This table brings together the gap between filled and empty levels, maximum shift of a host atom and defect formation energy of 12 point defects in crystals that contain selenium. The numbers come from calculations with rev-vdW-DF2 in VASP.

| crystal | crystal structure | defect | gap between filled and empty levels (eV) | max. shift of a host atom (Å) | defect formation energy (eV) |
|---|---|---|---|---|---|
| W2Mo2Te5Se3 | P3m1 | Se vacancy (site 2 of 3), cell of 35 atoms | 0.2 | 0.039 | 3.67 |
| ZrSeS | P3m1 | S-on-Se antisite, cell of 27 atoms | 0.5 | 0.024 | -0.50 |
| W4Te7Se | Pm | Te vacancy (site 6 of 7), cell of 23 atoms | 0.3 | 0.204 | 2.71 |
| GeSnSeS | Pm | Se-on-S antisite (next to 3 Sn), cell of 32 atoms | 0.5 | 0.090 | 0.28 |
| BiSb3Te3Se3 | R3m | Se vacancy (next to 3 Sb), cell of 29 atoms | 0.3 | 0.111 | 1.73 |
| Ge3SnTe2Se2 | R3m | Ge-on-Te antisite (3-fold site), cell of 32 atoms | 0.0 | 0.303 | 1.33 |
| InGe2SbSe5 | P3m1 | Ge interstitial, cell of 37 atoms | 0.0 | 0.541 | 0.77 |
| Mo2Se3S | P3m1 | S vacancy, cell of 23 atoms | 0.1 | 0.045 | 3.52 |
| Ge4SnTe4Se | R3m | Te vacancy (site 4 of 4), cell of 29 atoms | 0.0 | 0.659 | 2.32 |
| WMoTe2Se2 | P3m1 | Mo-on-W antisite, +2.25% biaxial strain in the (0001) plane, cell of 24 atoms | 0.6 | 0.008 | -0.53 |
| SnBiSbSe4 | R3m | Bi vacancy, cell of 27 atoms | 0.0 | 0.209 | 2.30 |
| WMo3Se8 | P-6m2 | Se vacancy (site 1 of 4), cell of 35 atoms | 0.7 | 0.094 | 3.06 |

There is no clear link between the gap between filled and empty levels and the defect formation energy in these results. At the top of the range, the defect formation energy of the Se vacancy in W2Mo2Te5Se3 is highest, at 3.67 eV. At the bottom sits the Mo-on-W antisite in WMoTe2Se2, with -0.53 eV.

We consider neutral defects only, with energies given for atoms exchanged with the pure elements.